For each of 7 crystals that contain bismuth, the table records the mean nearest-neighbour distance and Fermi velocity as calculated with r2SCAN in GPAW.

```
crystal,structure,mean nearest-neighbour distance (Å),mean Fermi velocity (×10⁵ m/s)
ScBi,rock salt,3.0059,6.30
CuPdSnBi,P3m1,2.6909,9.88
LiBi,R-3m,3.0687,10.06
NaBiTe2,P4/mmm,3.1144,3.33
InBi,P4/nmm,3.0824,6.18
CaPbBi2,P4/mmm,3.4614,7.36
Ni2AuBi,F-43m,2.7793,3.79
```

The Fermi velocity is highest for LiBi and lowest for NaBiTe2, the two values being 10.06 ×10⁵ m/s and 3.33 ×10⁵ m/s. The values give no sign of a systematic link between the Fermi velocity and the mean nearest-neighbour distance.